We consider 15 crystals of space group P2/m. Their mean nearest-neighbour distance, formation energy and density were computed in Quantum ESPRESSO 7.5 at the PBEsol level and are listed below. Unlike the other columns, the mean atomic mass requires no calculation. The formula determines it.

```
crystal     mean nearest-neighbour distance (Å)  formation energy (eV/atom)  density (g/cm³)  mean atomic mass (u)
Ta2W2CN                                   2.124                      -0.477           16.382                 125.9
CaHfCd4Sb4                                2.920                      -0.188            7.336                 115.5
Ta3NbC2                                   2.177                      -0.643           13.363                 110.0
ZrHf2C3                                   2.310                      -0.989           10.810                  80.7
Co4NiCu2Ir                                2.480                       0.143           11.338                  76.7
NbCuBr2F                                  2.349                      -0.747            5.644                  67.1
YIn5N6                                    2.307                      -0.210            8.073                  62.3
TaNb3O8                                   1.998                      -2.636            6.968                  49.0
Zr2TiN3                                   2.190                      -1.916            6.823                  45.4
K12TeSeC2                                 3.034                       0.262            1.727                  43.7
TiNbC2                                    2.163                      -0.815            6.534                  41.2
GaAlP2                                    2.294                      -0.285            3.202                  39.7
TiNb3O8                                   1.991                      -2.740            5.566                  37.9
V6CN5                                     2.023                      -1.097            6.315                  32.3
Mg5Zn                                     2.919                      -0.005            2.497                  31.2
```

Crystals with a higher formation energy tend to have a larger mean nearest-neighbour distance as well. The rule is not strict. Not every pair follows this. Ta2W2CN has a formation energy of -0.477 eV/atom, and ZrHf2C3 one of -0.989 eV/atom. The mean nearest-neighbour distance of Ta2W2CN is smaller, however, at 2.124 Å compared with 2.310 Å. On average, the formation energy is -1.824 eV/atom for the 3 crystals that contain titanium, and -0.573 eV/atom for the rest.